**Table of formation energy, density and mean nearest-neighbour distance for crystals of space group P4/mmm**

Calculations with MS-B86bl in VASP provided the formation energy, density and mean nearest-neighbour distance of the 8 crystals of space group P4/mmm in the table. The mean atomic mass is not a calculated result but follows directly from the chemical formula.

| crystal | mean atomic mass (u) | formation energy (eV/atom) | density (g/cm³) | mean nearest-neighbour distance (Å) |
|---|---|---|---|---|
| TaNb2Mo3 | 109.10 | -0.15 | 11.0 | 2.779 |
| AlInSe2 | 74.94 | -0.29 | 5.4 | 2.839 |
| SrCaO2 | 39.92 | -2.69 | 4.1 | 2.531 |
| TaW2Mo3 | 139.41 | -0.10 | 14.5 | 2.736 |
| SrCdO2 | 58.01 | -1.72 | 6.1 | 2.488 |
| SrMgO2 | 35.98 | -2.26 | 4.1 | 2.426 |
| Ti2TaMo3 | 94.09 | -0.06 | 9.8 | 2.746 |
| BaSrO2 | 64.24 | -2.51 | 5.4 | 2.708 |

With some exceptions, the crystals with a larger mean nearest-neighbour distance are also those with a higher mean atomic mass. Compared with TaW2Mo3, AlInSe2 has a larger mean nearest-neighbour distance (2.839 Å against 2.736 Å) and nevertheless a lower mean atomic mass (74.94 u against 139.41 u). Among the listed crystals, the mean nearest-neighbour distance is largest for AlInSe2 (2.839 Å) and smallest for SrMgO2 (2.426 Å). The mean nearest-neighbour distance is almost equal for TaW2Mo3 and Ti2TaMo3, at 2.736 Å and 2.746 Å. The mean atomic mass, in contrast, is 139.41 u for TaW2Mo3 and 94.09 u for Ti2TaMo3.